# Results for crystals that contain selenium: minimum direct gap and effective electron mass

Listed here are the minimum direct gap and effective electron mass of 14 crystals that contain selenium, as obtained from PBE+D3 calculations run in SIESTA. Before these calculations, all structures were relaxed with PBE+D3(BJ). The mean atomic mass is given by the formula of each crystal and was not computed.

```
crystal	structure	minimum direct gap (eV)	mean atomic mass (u)	electron mass (mₑ)
Hg3SeS2	C2	0.928	124.14	0.536
BiSbSe2I2	Pmn2_1	1.384	123.75	0.264
GaIn5Se6	Cm	0.354	93.14	0.068
GaIn3Se4	Cm	0.358	91.26	0.074
In2SeS	P3m1	0.570	85.17	0.101
Ga3InSe4	P3m1	0.590	79.98	0.093
Ga3In3Se4S2	Cm	0.651	77.80	0.112
Ga8Te3Se3S2	Pm	0.590	77.60	0.140
MgSbSe3	R-3	1.107	76.60	0.498
Ga4TeSe2S	R3m	0.620	74.56	0.112
GaInSeS	P3m1	0.724	73.89	0.129
Ga8Se7S	P3m1	0.896	71.42	0.129
Ga5InSe4S2	Cm	0.911	70.29	0.129
K4PbSeC	R3m	0.993	64.94	1.826
```

- No crystal in the table exceeds the minimum direct gap of BiSbSe2I2, which is 1.384 eV, and none falls below that of GaIn5Se6, which is 0.354 eV.
- If one sorts the crystals by effective electron mass, the minimum direct gap mostly increases along with it: a larger effective electron mass tends to come with a larger minimum direct gap.
- The tendency does not hold for Ga8Te3Se3S2 and Ga3In3Se4S2. With 0.140 mₑ against 0.112 mₑ, Ga8Te3Se3S2 has the larger effective electron mass, but with 0.590 eV against 0.651 eV, its minimum direct gap is smaller.
- We also find the tendency broken for Hg3SeS2 relative to BiSbSe2I2. Even though the effective electron mass of Hg3SeS2 is larger (0.536 mₑ, against 0.264 mₑ for BiSbSe2I2), the computed minimum direct gap of Hg3SeS2, 0.928 eV, is smaller than the 1.384 eV obtained for BiSbSe2I2.
- The mean minimum direct gap is 0.633 eV for the 9 crystals that contain gallium and 0.996 eV for all others.